This report covers 7 point defects in crystals that contain aluminium. For each of them I calculated the maximum atomic spin moment and density of states near the Fermi level with PBEsol in Quantum ESPRESSO 7.5, and the table gives the values. The crystal structures used here had already been relaxed with PBE before I ran these calculations.

```
crystal,crystal structure,defect,max. spin moment of an atom (μB),DOS within 0.4 eV of the Fermi level (states/eV per atom)
Al4Co,R-3m,25% Mn,2.69,0.520
AlFeCo2,P4/mmm,25% Ge,2.87,0.497
Al6Co3AgRu2,P-3m1,16.7% Cd,0.63,0.617
Al2CoRh,P4/mmm,25% Zn,0.36,0.463
Zn2Al3Ni5,P4/mmm,20% Fe,2.51,0.560
Al2CoCu,P4/mmm,25% Ru,0.08,0.405
TiCrAlC,P6_3mc,"Zr-doped, cell of 32 atoms",0.08,0.574
```

Of the crystals in the table, Al6Co3AgRu2 with 16.7% Cd has the highest density of states near the Fermi level (0.617 states/eV per atom) and Al2CoCu with 25% Ru the lowest density of states near the Fermi level (0.405 states/eV per atom). As far as these results go, there is no clear link between maximum atomic spin moment and density of states near the Fermi level.